Listed below are 17 crystals of space group R3m with their band gap, volume per atom and formation energy, as calculated with r2SCAN in VASP.

| crystal | band gap (eV) | volume per atom (Å³) | formation energy (eV/atom) |
|---|---|---|---|
| BaSrZr2O6 | 3.801 | 14.60 | -3.622 |
| Cs3RbLi2In2Br12 | 2.751 | 32.94 | -1.734 |
| TiTaCN | 0.000 | 10.44 | -1.271 |
| MgSiN2 | 2.121 | 10.80 | -1.038 |
| Ti4PdPt3Si3Sn | 1.008 | 17.53 | -0.926 |
| K2IBrO6 | 3.443 | 17.35 | -0.904 |
| InAlN2 | 1.244 | 12.92 | -0.770 |
| Zn5Te4Se | 1.174 | 27.36 | -0.606 |
| K4ZnAsP | 1.222 | 35.28 | -0.555 |
| Zn4PbTe4Se | 0.597 | 30.25 | -0.515 |
| AlGa4As5 | 1.110 | 22.78 | -0.492 |
| Zn4HgTe5 | 0.863 | 29.87 | -0.478 |
| HfTiNb2Si4 | 0.000 | 17.35 | -0.382 |
| Ga2In3Sb4As | 0.000 | 31.32 | -0.247 |
| Bi7Sb | 0.000 | 36.09 | 0.002 |
| In2B2AsP3 | 0.000 | 18.77 | 0.094 |
| InNiAg2Au | 0.000 | 17.03 | 0.104 |

A higher formation energy mostly went together with a smaller band gap. An exception was AlGa4As5: its formation energy of -0.492 eV/atom was higher than the -1.271 eV/atom of TiTaCN, yet its band gap, 1.110 eV, was larger than that of TiTaCN, 0.000 eV.